## The net spin moment per atom and mean nearest-neighbour distance of crystals that contain vanadium

This table covers 9 crystals that contain vanadium. For each, the net spin moment per atom and mean nearest-neighbour distance were computed with PBEsol. VASP 6.6.1 was used.

```
crystal	net moment per atom (μB)	mean nearest-neighbour distance (Å)
Li8VO6 (R-3)	0.07	1.911
VGaO3 (R-3)	0.40	1.929
HfTi2VO8 (C2/m)	0.08	1.937
HfTi2VO8 (Pmmm)	0.08	1.954
Hf2TiVO8 (C2/m)	0.08	1.961
TiVO4 (R-3m)	0.17	2.038
VS2 (Pa-3)	0.47	2.371
VPtSi (Pnma)	0.29	2.392
LiVSeS (Cm)	0.00	2.454
```

At the top of the range in mean nearest-neighbour distance stands LiVSeS, with 2.454 Å. At the bottom stands Li8VO6, with 1.911 Å. In this table, no clear relation is seen between net spin moment per atom and mean nearest-neighbour distance. Calculations of this kind do not show whether all of these crystals can be made. Some of them exist only on paper.